# Maximum atomic spin moment, maximum shift of a host atom and outward shift of the neighbours for a set of point defects in crystals that contain oxygen

Using VASP with PBEsol, we obtained the maximum atomic spin moment, maximum shift of a host atom and outward shift of the neighbours of 9 point defects in crystals that contain oxygen, listed below.

| crystal | crystal structure | defect | max. spin moment of an atom (μB) | max. shift of a host atom (Å) | mean outward shift of neighbours (Å) |
|---|---|---|---|---|---|
| Li4TaAlO6 | Amm2 | Li vacancy (5-fold site), cell of 35 atoms | 0.19 | 0.18 | 0.11 |
| ScNbSi2O8 | I-4m2 | Nb-on-Si antisite (site 2 of 2), cell of 36 atoms | 0.24 | 0.18 | 0.17 |
| LaAlO3 | Imma | Al vacancy, cell of 39 atoms | 0.23 | 0.15 | 0.10 |
| TiMnO3 | R-3 | Ti vacancy, cell of 39 atoms | 4.24 | 0.31 | 0.24 |
| LuAl3O6 | R3 | Lu vacancy, cell of 39 atoms | 0.38 | 0.21 | 0.12 |
| MgNi4O5 | R-3m | O vacancy (site 2 of 3), cell of 39 atoms | 1.40 | 0.10 | -0.10 |
| GeFe2O4 | spinel | Fe vacancy, cell of 27 atoms | 3.75 | 0.19 | 0.09 |
| TiTaO4 | Cmmm | Ti-on-Ta antisite, cell of 24 atoms | 0.35 | 0.09 | 0.00 |
| ZrHfTi2O8 | I-4m2 | Ti vacancy (site 2 of 2), cell of 35 atoms | 0.62 | 0.30 | 0.20 |

The Ti vacancy in TiMnO3 shows the largest maximum shift of a host atom in the table, at 0.31 Å, while the Ti-on-Ta antisite in TiTaO4 shows the smallest, at 0.09 Å. As a general tendency, the outward shift of the neighbours is larger in crystals whose maximum shift of a host atom is larger. The trend does not hold for the Fe vacancy in GeFe2O4 and the Li vacancy in Li4TaAlO6. Although the Fe vacancy in GeFe2O4 has the larger maximum shift of a host atom (0.19 Å versus 0.18 Å), its outward shift of the neighbours of 0.09 Å is smaller than the 0.11 Å of the Li vacancy in Li4TaAlO6.